# A table of effective electron mass and mean nearest-neighbour distance for crystals of three elements

The values in the following table, the effective electron mass and mean nearest-neighbour distance of 9 crystals of three elements, were obtained from revTPSS calculations in VASP.

```
crystal                    electron mass (mₑ)  mean nearest-neighbour distance (Å)
AgHF2 (R-3m)                            0.562                                 1.48
BiFeO3 (R3m)                            1.436                                 1.99
PbZrO3 (cubic perovskite)               0.262                                 2.26
TlReS4 (I4_1/amd)                       0.695                                 2.34
GaAlP2 (R3m)                            0.336                                 2.37
GaAlAs2 (R3m)                           0.075                                 2.46
NbFeSb (half-Heusler)                   0.310                                 2.56
GaAlSb2 (R3m)                           0.046                                 2.66
InAlSb2 (P-4m2)                         0.052                                 2.72
```

At 1.436 mₑ, the effective electron mass of BiFeO3 is the largest in the table. At the other end stands GaAlSb2, whose effective electron mass of 0.046 mₑ is the smallest. Crystals with a larger effective electron mass tend to have a smaller mean nearest-neighbour distance. Not every pair fits, however. Compared with PbZrO3, GaAlP2 has the larger effective electron mass, 0.336 mₑ against 0.262 mₑ, and still its mean nearest-neighbour distance of 2.37 Å is larger than the 2.26 Å of PbZrO3. Along the series GaAlP2 0.336 mₑ, GaAlAs2 0.075 mₑ, GaAlSb2 0.046 mₑ, in which a single element moves down its group, the effective electron mass falls at each step. A mean effective electron mass of 0.127 mₑ belongs to the 4 crystals that contain aluminium, and one of 0.653 mₑ to all the others.